The density of states near the Fermi level and defect formation energy of 7 point defects in crystals that contain germanium were calculated with LDA in VASP, and the results are collected in the following table.

| crystal | crystal structure | defect | DOS within 0.4 eV of the Fermi level (states/eV per atom) | defect formation energy (eV) |
|---|---|---|---|---|
| Ge3Sn | P-4m2 | Li interstitial, cell of 33 atoms | 0.14 | -0.245 |
| Y2Ti2SiGe | P4mm | Ti-on-Y antisite (next to 1 Ge, 4 Si and 4 Ti), cell of 24 atoms | 1.02 | 0.691 |
| MoSiGe | I4mm | Mo-on-Ge antisite, cell of 27 atoms | 0.35 | 3.025 |
| Pt2SiGe | Pmc2_1 | Pt vacancy (next to 4 Ge, 4 Pt and 2 Si), cell of 31 atoms | 0.26 | 1.325 |
| Nb5Ge3 | I4/mcm | Nb vacancy (4-fold site), cell of 31 atoms | 0.46 | 2.036 |
| Si2Ge5C | P3m1 | Ge-on-C antisite, −0.5% biaxial strain in the (0001) plane, cell of 32 atoms | 0.10 | -2.298 |
| Ge3C | P3m1 | Ge vacancy (next to 1 C), cell of 35 atoms | 0.17 | -0.584 |

There is a general tendency for the density of states near the Fermi level to be higher in crystals whose defect formation energy is higher, even if not every pair follows it. A case that runs against it is the Mo-on-Ge antisite in MoSiGe, whose defect formation energy of 3.025 eV exceeds the 0.691 eV of the Ti-on-Y antisite in Y2Ti2SiGe, while its density of states near the Fermi level of 0.35 states/eV per atom is lower than the value for the Ti-on-Y antisite in Y2Ti2SiGe, 1.02 states/eV per atom. The density of states near the Fermi level is highest for the Ti-on-Y antisite in Y2Ti2SiGe, at 1.02 states/eV per atom, and lowest for the Ge-on-C antisite in Si2Ge5C, at 0.10 states/eV per atom.